This memo covers 6 sheets that contain tellurium. Their ionisation energy and minimum direct gap come from PBE+D3 calculations run in CP2K and are given in the table that follows.

```
crystal                       form  ionisation energy (eV)  minimum direct gap (eV)
GaInTe2               single layer                     5.4                    1.478
BiSbTe2Se  turned 180°, Te over Te                     5.1                    0.781
Bi2Te3                    3 layers                     5.1                    0.453
GaTe          parallel, Te over Ga                     4.9                    1.117
BiSbTe3                   2 layers                     4.2                    0.457
Sb2Te3                    3 layers                     3.9                    0.223
```

Of the crystals listed, GaInTe2 has the largest minimum direct gap (1.478 eV) and Sb2Te3 has the smallest minimum direct gap (0.223 eV). The table shows a positive tendency between ionisation energy and minimum direct gap. A higher ionisation energy mostly comes with a larger minimum direct gap. A counterexample: Bi2Te3 (ionisation energy 5.1 eV, minimum direct gap 0.453 eV) and GaTe (ionisation energy 4.9 eV, minimum direct gap 1.117 eV). The ionisation energy of Bi2Te3 is higher, yet its minimum direct gap is smaller.